Calculated band gap, density and lattice parameter a of crystals of space group I4/mmm

The following table presents calculated values of the band gap, density and lattice parameter a for 10 crystals of space group I4/mmm. The calculations were performed in Quantum ESPRESSO with AM05. It should be kept in mind that the mean atomic mass follows from the formula and is therefore not an outcome of the calculations.

```
crystal,mean atomic mass (u),band gap (eV),density (g/cm³),a (Å)
Ni,58.69,0.000,9.356,2.887
In,114.82,0.000,7.450,3.268
Co,58.93,0.000,9.335,2.830
Sn,118.71,0.000,7.539,3.902
Au,196.97,0.000,19.142,3.446
BaCu2S2,65.71,0.356,5.939,3.847
SrCu2S2,55.77,0.893,5.401,3.736
CaCu2S2,46.26,0.925,4.781,3.624
CaC2,21.37,1.083,2.265,3.844
Sc2SeO2,40.18,1.134,4.599,3.591
```

As a general tendency, rather than a rule, the crystals with a higher density are those with a smaller band gap. Sc2SeO2 departs from this tendency: its density is higher than that of CaC2 (4.599 g/cm³ against 2.265 g/cm³), yet its band gap is larger (1.134 eV against 1.083 eV). Replacing one element by the next member of its group, as in CaCu2S2 0.925 eV, SrCu2S2 0.893 eV, BaCu2S2 0.356 eV, lowers the band gap at each step.